## Table of formation energy and density of states near the Fermi level: crystals that contain nickel

For 18 crystals that contain nickel, the table shows formation energy and density of states near the Fermi level. These are results of LDA calculations run in VASP. Mean atomic mass is not a calculated result. It follows from the formula.

\begin{tabular}{lrrrr}
\hline
crystal & structure & formation energy (eV/atom) & DOS within 0.2 eV of the Fermi level (states/eV per atom) & mean atomic mass (u) \\
\hline
NiPd & R-3m & 0.09 & 1.6 & 82.6 \\
Co2NiSn & F-43m & 0.02 & 1.6 & 73.8 \\
InNi4Sb & P-6m2 & -0.15 & 0.6 & 78.6 \\
TaNi3CuW & R3m & -0.06 & 1.2 & 100.7 \\
TaNiSi & half-Heusler & -0.39 & 0.7 & 89.2 \\
ZrInNi2 & P6\_3/mmc & -0.47 & 0.7 & 80.9 \\
Al4CoNi2Ag & P4/mmm & -0.50 & 0.5 & 49.0 \\
NiSiC & half-Heusler & 0.79 & 0.3 & 32.9 \\
InNi3 & Pmmm & -0.03 & 1.1 & 72.7 \\
TaCoNiSi & P4mm & -0.35 & 0.7 & 81.7 \\
Al4Ni3Ag & Cmmm & -0.54 & 0.3 & 49.0 \\
AlNi3 & Cu3Au type & -0.47 & 1.0 & 50.8 \\
Al4NiPt3 & R3 & -0.98 & 0.2 & 94.0 \\
NiPdSiGe & Pm & -0.52 & 0.3 & 66.5 \\
NiPd2Si6 & P-3m1 & -0.33 & 0.3 & 48.9 \\
CoNi2Si6 & Immm & -0.55 & 0.1 & 38.3 \\
NiPtMo2 & Pmmm & -0.18 & 0.8 & 111.4 \\
NiPd2RuSi4 & Pm & -0.64 & 0.3 & 60.6 \\
\hline
\end{tabular}

The tendency is for the density of states near the Fermi level to be higher in crystals whose formation energy is higher. Not every pair follows the tendency. NiSiC has a higher formation energy than AlNi3 (0.79 eV/atom and −0.47 eV/atom), but its density of states near the Fermi level is lower (0.3 states/eV per atom and 1.0 states/eV per atom). Mean density of states near the Fermi level: 0.4 states/eV per atom for the 7 crystals that contain silicon, 0.9 states/eV per atom for the rest.